Calculations with PBE, performed in VASP 6.6.1, provide the density of states near the Fermi level, surface energy, mean nearest-neighbour distance and net spin moment per atom of 13 films with (100) faces, which are shown in the table.

| crystal | crystal structure | film | DOS within 0.2 eV of the Fermi level (states/eV per atom) | surface energy (J/m²) | mean nearest-neighbour distance (Å) | net moment per atom (μB) |
|---|---|---|---|---|---|---|
| TiVO4(100) | P-42_1m | 4.6 Å | 0.4 | 0.601 | 1.809 | 0.167 |
| CrO2(100) | P4_2/mnm | 11.1 Å | 0.4 | 0.903 | 1.857 | 0.667 |
| VO2(100) | rutile | 4.6 Å | 0.4 | 0.592 | 1.803 | 0.333 |
| LiFeAs(100) | P4/nmm | 5.7 Å | 0.6 | 1.110 | 2.417 | 0.523 |
| TaMnSi4(100) | C2/m | 7.8 Å | 0.6 | 1.487 | 2.459 | 0.214 |
| FeRh2Sb(100) | I4/mmm | 6.1 Å | 0.9 | 1.459 | 2.650 | 0.882 |
| Co2Cu(100) | C2/m | 9.0 Å | 1.0 | 1.946 | 2.433 | 1.104 |
| Fe2Co(100) | Fmmm | 7.1 Å | 1.0 | 2.512 | 2.391 | 2.408 |
| Fe3Ni2Pt(100) | Cmmm | 7.3 Å | 1.1 | 2.260 | 2.484 | 1.692 |
| FeNi(100) | P4/nmm | 6.2 Å | 1.1 | 2.341 | 2.413 | 1.724 |
| FeCoNi(100) | Imm2 | 6.2 Å | 1.2 | 2.284 | 2.398 | 1.738 |
| CoIrRu(100) | Imm2 | 5.4 Å | 1.6 | 2.774 | 2.506 | 0.554 |
| Co4Ir(100) | C2/m | 3.6 Å | 1.6 | 2.262 | 2.404 | 1.470 |

The net spin moment per atom ranges from 0.167 μB for TiVO4(100) to 2.408 μB for Fe2Co(100). A larger net spin moment per atom usually goes together with a higher surface energy in this table. A case that does not fit is that of Fe3Ni2Pt(100) and CoIrRu(100). The net spin moment per atom is 1.692 μB for Fe3Ni2Pt(100) and 0.554 μB for CoIrRu(100), and the surface energy is 2.260 J/m² and 2.774 J/m², so the crystal with the larger net spin moment per atom here has the lower surface energy.